Maximum zone-centre phonon frequency without LO shift, minimum optical phonon frequency and bulk modulus of crystals of space group P4/mmm

For 10 crystals of space group P4/mmm, the table gives the maximum zone-centre phonon frequency without LO shift, minimum optical phonon frequency and bulk modulus as calculated with PET-OMAD-S. The calculations were run in UPET.

| crystal | max. phonon at Γ, no LO shift (cm⁻¹) | min. optical phonon at Γ (cm⁻¹) | bulk modulus (GPa) |
|---|---|---|---|
| RhIr | 203.8 | 177.67 | 334 |
| Sc6AlB2Sb | 542.8 | 102.04 | 82 |
| TiTaW2Mo4 | 277.7 | 115.76 | 238 |
| LuAl2InAs4 | 207.7 | -34.29 | 76 |
| Y6InPbC2 | 494.3 | 69.98 | 78 |
| NaSc2HgTe4 | 220.4 | -35.88 | 55 |
| Ge5As3 | 172.7 | -135.58 | 78 |
| Be2PtRu | 498.1 | 110.80 | 216 |
| Ti2Ru3Mo | 346.0 | 109.74 | 236 |
| LaY4Mg5 | 221.8 | 51.11 | 39 |

RhIr has the highest bulk modulus in the table, 334 GPa, and LaY4Mg5 the lowest, 39 GPa. As a rule, a higher minimum optical phonon frequency goes with a higher bulk modulus in this table, with some exceptions. This does not hold for LaY4Mg5 and Ge5As3. Although LaY4Mg5 has a higher minimum optical phonon frequency, 51.11 cm⁻¹ against -135.58 cm⁻¹, its bulk modulus of 39 GPa is lower than the 78 GPa of Ge5As3.

Where a phonon frequency in the table is negative, read it as imaginary. The structure is then not stable in this form. Keep in mind that these calculations say nothing about whether each crystal can actually be made. Some of them are known only on paper.